## Crystals that contain iron: minimum direct gaps

The table lists the minimum direct gaps of 10 crystals that contain iron, calculated with HSE06 in VASP. Crystal structures come from a prior relaxation with PBE. No calculation enters the mean atomic mass, which follows from the formula.

| crystal | structure | minimum direct gap (eV) | mean atomic mass (u) |
|---|---|---|---|
| FeTeSe | Pmn2_1 | 1.492 | 87.47 |
| FeTeS | Pmn2_1 | 1.416 | 71.83 |
| NbAlFe2 | Heusler | 1.253 | 57.89 |
| FePb2H6 | Fm-3m | 2.409 | 52.92 |
| VAlFe2 | Heusler | 1.405 | 47.40 |
| FePCl | Pmn2_1 | 2.222 | 40.76 |
| Cs2CdFeC6N6 | Fm-3m | 5.795 | 36.89 |
| CrFeO3 | R3c | 3.180 | 31.17 |
| Sr2FeH6 | Fm-3m | 3.794 | 26.35 |
| SrMg2FeH8 | P-3m1 | 3.949 | 16.68 |

As a rule, a higher mean atomic mass goes with a smaller minimum direct gap in this table. Compare FeTeSe and NbAlFe2: the mean atomic mass is 87.47 u against 57.89 u, the minimum direct gap 1.492 eV against 1.253 eV, so FeTeSe combines a higher mean atomic mass with a minimum direct gap that is larger. Cs2CdFeC6N6 has the largest minimum direct gap in the table (5.795 eV), and NbAlFe2 has the smallest (1.253 eV).